## Table of minimum direct gaps for crystals that contain indium

Calculated values of the minimum direct gaps follow for 12 crystals that contain indium. The method is HSE06, and the program is PySCF 2.15.1. The structures used here are those relaxed with LDA. Unlike the other columns, the mean atomic mass is fixed by the chemical formula.

```json
[
  {"crystal": "InN", "structure": "wurtzite", "minimum direct gap (eV)": 0.686, "mean atomic mass (u)": 64.41},
  {"crystal": "InN", "structure": "zinc blende", "minimum direct gap (eV)": 0.447, "mean atomic mass (u)": 64.41},
  {"crystal": "GaIn3P4", "structure": "P-43m", "minimum direct gap (eV)": 1.697, "mean atomic mass (u)": 67.26},
  {"crystal": "InP", "structure": "zinc blende", "minimum direct gap (eV)": 1.457, "mean atomic mass (u)": 72.90},
  {"crystal": "In2Cu2Se3S", "structure": "C2", "minimum direct gap (eV)": 0.581, "mean atomic mass (u)": 78.21},
  {"crystal": "In4SbP3", "structure": "P-43m", "minimum direct gap (eV)": 0.649, "mean atomic mass (u)": 84.25},
  {"crystal": "GaIn3As4", "structure": "P-43m", "minimum direct gap (eV)": 0.495, "mean atomic mass (u)": 89.23},
  {"crystal": "InAs", "structure": "wurtzite", "minimum direct gap (eV)": 0.399, "mean atomic mass (u)": 94.87},
  {"crystal": "GaInSbAs", "structure": "P3m1", "minimum direct gap (eV)": 0.378, "mean atomic mass (u)": 95.31},
  {"crystal": "In2SbP", "structure": "P-4m2", "minimum direct gap (eV)": 0.538, "mean atomic mass (u)": 95.59},
  {"crystal": "In2SbAs", "structure": "P-4m2", "minimum direct gap (eV)": 0.226, "mean atomic mass (u)": 106.58},
  {"crystal": "InSb", "structure": "zinc blende", "minimum direct gap (eV)": 0.393, "mean atomic mass (u)": 118.29}
]
```

The largest minimum direct gap belongs to GaIn3P4 (1.697 eV), the smallest minimum direct gap to In2SbAs (0.226 eV). A higher mean atomic mass generally goes with a smaller minimum direct gap. In4SbP3 and InN (zinc blende) run against this tendency. In4SbP3 has the higher mean atomic mass, 84.25 u against 64.41 u, but its minimum direct gap, 0.649 eV, is larger than the 0.447 eV of InN (zinc blende). Likewise, In2SbP has a higher mean atomic mass than InAs (95.59 u vs. 94.87 u) and nevertheless a larger minimum direct gap (0.538 eV vs. 0.399 eV). For the 4 crystals that contain phosphorus, the minimum direct gap averages 1.085 eV, compared with 0.451 eV for all others.